This file holds maximum zone-centre phonon frequency without LO shift, minimum optical phonon frequency and bulk modulus for 9 crystals of space group C2/m. The values come from PET-OMat-S calculations run in UPET 0.3.1. The mean atomic mass is not a calculated result. It follows from the formula.

| crystal | mean atomic mass (u) | max. phonon at Γ, no LO shift (cm⁻¹) | min. optical phonon at Γ (cm⁻¹) | bulk modulus (GPa) |
|---|---|---|---|---|
| TaMnSi4 | 58 | 428.48 | 183.20 | 175.3 |
| Al5FeCu4 | 44 | 373.44 | 90.62 | 112.7 |
| Zr3CN2 | 52 | 573.75 | 151.41 | 234.3 |
| Ta3Te4 | 150 | 203.31 | 63.60 | 74.6 |
| Zr5TiN6 | 49 | 514.67 | 122.52 | 237.4 |
| TaPb2BiS6 | 100 | 379.66 | -75.03 | 58.5 |
| FeCo2Pt | 92 | 263.74 | 125.14 | 123.6 |
| LiMgAgTe2 | 79 | 281.48 | -39.12 | 29.1 |
| MnNiSb6 | 106 | 269.94 | 65.39 | 62.5 |

Zr3CN2 has the highest maximum zone-centre phonon frequency without LO shift in the table, 573.75 cm⁻¹. Ta3Te4 has the lowest maximum zone-centre phonon frequency without LO shift, 203.31 cm⁻¹. The table shows a trend. Where the mean atomic mass is higher, the maximum zone-centre phonon frequency without LO shift is mostly lower. One exception is TaMnSi4. It has a higher mean atomic mass than Al5FeCu4 (58 u against 44 u), but its maximum zone-centre phonon frequency without LO shift is higher (428.48 cm⁻¹ against 373.44 cm⁻¹). This also happens for TaPb2BiS6 and LiMgAgTe2. TaPb2BiS6 has a higher mean atomic mass than LiMgAgTe2 (100 u vs. 79 u). Its maximum zone-centre phonon frequency without LO shift is still higher than that of LiMgAgTe2 (379.66 cm⁻¹ vs. 281.48 cm⁻¹). In the phonon table, imaginary frequencies have a minus sign. Any structure with such a frequency is not stable in this form.